### Films with (001) faces, calculated density of states near the Fermi level, net spin moment per atom and work function

The following values of density of states near the Fermi level, net spin moment per atom and work function were calculated for 10 films with (001) faces with PBEsol, using SIESTA. The crystal structures had been relaxed beforehand with PBE.

```
crystal,crystal structure,film,DOS within 0.2 eV of the Fermi level (states/eV per atom),net moment per atom (μB),work function (eV)
CoSe2(001),Pa-3,8.8 Å,0.522,0.142,4.72
FeB(001),Pnma,6.0 Å,0.615,0.907,4.63
MnSi(001),P2_13,4.5 Å,0.647,1.115,4.31
FeGe(001),P2_13,4.7 Å,0.767,1.067,4.47
Fe2CuAuBi2(001),P-4m2,22.7 Å,1.025,0.904,3.81
Fe2N(001),Pbcn,4.7 Å,1.061,1.192,3.69
Fe(001),bcc,4.3 Å,1.220,2.835,3.38
AlCo2Cu2(001),I4/mmm,7.3 Å,1.244,0.308,4.41
Ni3Pd2(001),C2/m,16.4 Å,1.671,0.571,4.63
Ni(001),fcc,8.8 Å,1.775,0.693,4.83
```

In most cases, a larger work function goes with a smaller net spin moment per atom. The tendency does not hold for FeB(001) and AlCo2Cu2(001). The work function of FeB(001) is larger, 4.63 eV against 4.41 eV, but its net spin moment per atom, 0.907 μB, is larger than that of AlCo2Cu2(001), 0.308 μB. Crystals that contain iron, 5 in number, average a work function of 4.00 eV. The rest average 4.58 eV. Ni(001) shows the largest work function, 4.83 eV, while Fe(001) shows the smallest work function, 3.38 eV.